### Screening of crystals that contain manganese by density of states near the Fermi level, degree of spin polarisation near the Fermi level and maximum atomic spin moment

For this screening we calculated the density of states near the Fermi level, degree of spin polarisation near the Fermi level and maximum atomic spin moment of 10 crystals that contain manganese using PBE as implemented in FLEUR, and the results are collected in the table. We took structures that had already been relaxed with PBEsol.

| crystal | structure | DOS within 0.2 eV of the Fermi level (states/eV per atom) | degree of spin polarisation (%) | max. spin moment of an atom (μB) |
|---|---|---|---|---|
| Mn4FeNiB4 | C2/m | 0.863 | 14.07 | 1.77 |
| MnWMoB2 | Cmmm | 0.473 | 7.83 | 1.84 |
| MnGe | P2_13 | 0.668 | 5.56 | 1.92 |
| MnGa2Ir | P4/mmm | 0.374 | 11.23 | 2.40 |
| MnFeCo3Ni3 | P4mm | 1.173 | 3.48 | 2.68 |
| ZrMnGa2 | Cmmm | 0.596 | 2.92 | 2.72 |
| MnFeNi5Pd | Pmm2 | 0.715 | 35.83 | 3.32 |
| MnNiSb | half-Heusler | 0.242 | 95.28 | 3.59 |
| MnCo2Pd5 | Pm | 0.954 | 57.79 | 3.69 |
| MnZnTe2 | R-3m | 0.496 | 0.69 | 3.69 |

The maximum atomic spin moment does not follow the degree of spin polarisation near the Fermi level in any obvious way here.